We calculated the elastic constants C12 of 16 crystals that contain cobalt with PET-OMat-S, using UPET, and the results are collected in the following table. Only the mean atomic mass is taken directly from the formula rather than from the calculations.

| crystal | structure | C12 (GPa) | mean atomic mass (u) |
|---|---|---|---|
| TiCoF6 | P4/mmm | 64.78 | 28 |
| FeCoSi4 | R-3m | 89.52 | 38 |
| Co3Ni2Si10 | I4/mmm | 101.71 | 38 |
| V3Ga2Co3N2 | P-4m2 | 112.00 | 50 |
| Mn15Co | Pm-3m | 138.84 | 55 |
| MnCoNi2 | F-43m | 157.91 | 58 |
| TaAl4Co | R-3m | 110.89 | 58 |
| Co5NiRu2 | P4/mmm | 65.18 | 69 |
| Nb3Co12W | P4/mmm | 161.07 | 73 |
| MnCo2Pd2 | R3m | 94.05 | 77 |
| TiCoAg2 | P4mm | 75.87 | 81 |
| Co2RhRu2 | R3m | 127.73 | 85 |
| TaNbCo4 | P-6m2 | 138.79 | 85 |
| Mn2Co3Pt2 | I4/mmm | 69.75 | 97 |
| NaCo4Sb12 | Im-3 | 34.23 | 101 |
| Fe2Co2Pt3 | I4mm | 99.41 | 116 |

The highest elastic constant C12 in the table is that of Nb3Co12W, at 161.07 GPa, whereas NaCo4Sb12, at 34.23 GPa, has the lowest. A comparison of the elastic constant C12 with the mean atomic mass reveals no clear trend for the crystals listed.